Computed minimum direct gap, lattice parameter a, effective electron mass and density for crystals with the rock-salt structure

The following table contains the minimum direct gap, lattice parameter a, effective electron mass and density of 12 crystals with the rock-salt structure. These values were obtained by calculation with SCAN, run in GPAW 26.7.0.

| crystal | minimum direct gap (eV) | a (Å) | electron mass (mₑ) | density (g/cm³) |
|---|---|---|---|---|
| BaTe | 2.3 | 7.0670 | 0.370 | 5.0 |
| LiF | 10.1 | 4.0118 | 0.868 | 2.7 |
| CsF | 6.2 | 6.0103 | 0.411 | 4.6 |
| PbTe | 0.9 | 6.4831 | 0.135 | 8.2 |
| CaS | 3.7 | 5.6898 | 0.426 | 2.6 |
| MgSe | 3.4 | 5.4674 | 0.299 | 4.2 |
| PbSe | 0.5 | 6.1533 | 0.139 | 8.2 |
| CdS | 2.4 | 5.4412 | 0.227 | 6.0 |
| InF | 1.1 | 5.4621 | 0.194 | 5.5 |
| PbS | 0.6 | 5.9517 | 0.163 | 7.5 |
| KF | 6.9 | 5.2793 | 0.542 | 2.6 |
| KI | 4.6 | 7.0533 | 0.338 | 3.1 |

A smaller effective electron mass was usually found in the crystals whose density was higher. One exception was BaTe, whose density of 5.0 g/cm³ was higher than the 4.2 g/cm³ of MgSe, while its effective electron mass, 0.370 mₑ, was larger than that of MgSe, 0.299 mₑ. The effective electron mass ranged from 0.135 mₑ for PbTe to 0.868 mₑ for LiF. Along the series PbS 0.163 mₑ, PbSe 0.139 mₑ, PbTe 0.135 mₑ, where one element was exchanged for its heavier neighbour in the group, the effective electron mass fell throughout.